# Computed distance to the site's neighbours, change in volume per atom and density of states near the Fermi level across point defects in crystals that contain germanium

Below are the distance to the site's neighbours, change in volume per atom and density of states near the Fermi level for 13 point defects in crystals that contain germanium, calculated with PBEsol as implemented in GPAW 26.7.0.

| crystal | crystal structure | defect | mean distance to neighbours (Å) | change in volume (%) | DOS within 0.4 eV of the Fermi level (states/eV per atom) |
|---|---|---|---|---|---|
| Ti2SiGe | C2/m | 14.3% As | 2.8372 | 1.252 | 0.64 |
| Ti3MoSi3Ge | Pmm2 | 16.7% Ga, −2.4% biaxial strain in the (001) plane | 2.7539 | 1.002 | 0.64 |
| WSiGe | I4mm | 20% Sb | 2.7507 | 3.420 | 0.22 |
| MoGe2 | Pnma | 12.5% Si | 2.7463 | −1.138 | 0.14 |
| WMoSi2Ge2 | P4mm | 12.5% Ga | 2.6684 | 0.100 | 0.21 |
| W4Si5Ge3 | Amm2 | 25% Mo | 2.6407 | −0.135 | 0.17 |
| GeSn | zinc blende | 6.25% P | 2.6257 | 0.272 | 0.14 |
| SiGe4Sn | P3m1 | In-doped, cell of 24 atoms | 2.5705 | −0.531 | 0.11 |
| SiGeSn | P3m1 | Al-doped, cell of 24 atoms | 2.5443 | 0.088 | 0.13 |
| Si7Ge | R3 | P-doped, −1.5% biaxial strain in the (0001) plane, cell of 32 atoms | 2.3419 | −0.183 | 0.19 |
| Si4GeC3 | P-43m | 8.33% H | 2.2353 | −0.405 | 0.07 |
| SiGe2C | R3m | 14.3% S | 2.2184 | 5.122 | 0.20 |
| Si5Ge2C | Pmm2 | P-doped, cell of 32 atoms | 2.1291 | −1.092 | 0.10 |

Of all the entries, SiGe2C with 14.3% S shows the largest change in volume per atom (5.122 %) and MoGe2 with 12.5% Si the smallest (−1.138 %). There is a general tendency for the change in volume per atom to be larger where the density of states near the Fermi level is higher, with some exceptions.

The trend breaks for Ti3MoSi3Ge with 16.7% Ga relative to SiGe2C with 14.3% S, where a higher density of states near the Fermi level (0.64 states/eV per atom rather than 0.20 states/eV per atom) comes with a change in volume per atom that is smaller, namely 1.002 % rather than 5.122 %. MoGe2 with 12.5% Si and Si4GeC3 with 8.33% H also go against the trend: MoGe2 with 12.5% Si has the higher density of states near the Fermi level (0.14 states/eV per atom against 0.07 states/eV per atom), yet its change in volume per atom is smaller, at −1.138 % compared with −0.405 % for Si4GeC3 with 8.33% H.